For 13 crystals of space group C222 we calculated the minimum direct gap, lattice parameter a and density with PBEsol in GPAW 26.7.0, and the table collects the results.

```
crystal   minimum direct gap (eV)  a (Å)  density (g/cm³)
Zn2CdTe3                      0.4   4.25            6.511
SiC2O6                        6.6   4.37            2.763
Cr2MoSi6                      0.4   4.47            5.547
Si2CO6                        5.9   4.91            2.583
ZrSi3O8                       4.7   5.14            4.189
TiSi2O6                       4.3   5.17            2.324
ZrSi2O6                       5.3   5.21            2.604
HfSi2O6                       5.2   5.21            3.547
ZrTi3O8                       2.3   5.41            4.165
HfTi3O8                       2.3   5.41            5.173
ZrGe2O6                       4.2   5.47            3.146
Al3AsP2                       1.4   5.54            2.830
Zn3Te2S                       1.1   5.83            5.426
```

In general, a higher density comes with a smaller minimum direct gap in this table, with some exceptions. One pair that breaks the pattern is ZrSi3O8 and Al3AsP2. The density of ZrSi3O8 is 4.189 g/cm³ and that of Al3AsP2 is 2.830 g/cm³, yet the minimum direct gap of ZrSi3O8, 4.7 eV, is larger than the 1.4 eV of Al3AsP2.